### Maximum atomic spin moment and density of states near the Fermi level across a set of crystals that contain manganese

The workflow computed maximum atomic spin moment and density of states near the Fermi level for 8 crystals that contain manganese. It used PBEsol as the method and Quantum ESPRESSO as the program. The results are collected in the following table. Mean atomic masses are taken from the chemical formulas. They are not outputs of the calculations.

| crystal | structure | max. spin moment of an atom (μB) | mean atomic mass (u) | DOS within 0.2 eV of the Fermi level (states/eV per atom) |
|---|---|---|---|---|
| MnPdSb | half-Heusler | 3.84 | 94 | 0.3 |
| MnPtSi | half-Heusler | 3.08 | 93 | 0.4 |
| Mn2CoNiSb2 | R3m | 3.32 | 79 | 0.4 |
| Mn3Co3AsP2 | P-6 | 2.63 | 53 | 0.6 |
| Mn6ZnAgN2 | P4/mmm | 2.76 | 53 | 0.8 |
| MnCr4FeB4 | P4/m | 1.50 | 36 | 0.8 |
| Sr2MnAlO6 | P4/mmm | 1.87 | 35 | 0.6 |
| MnAl3 | Cu3Au type | 2.06 | 34 | 0.5 |

Sorting by density of states near the Fermi level gives a rough picture of the maximum atomic spin moment. Crystals with a higher density of states near the Fermi level mostly have a smaller maximum atomic spin moment. The tendency does not hold for every pair. For Mn6ZnAgN2, the density of states near the Fermi level is higher than for Sr2MnAlO6 (0.8 states/eV per atom and 0.6 states/eV per atom), but the maximum atomic spin moment is larger (2.76 μB and 1.87 μB).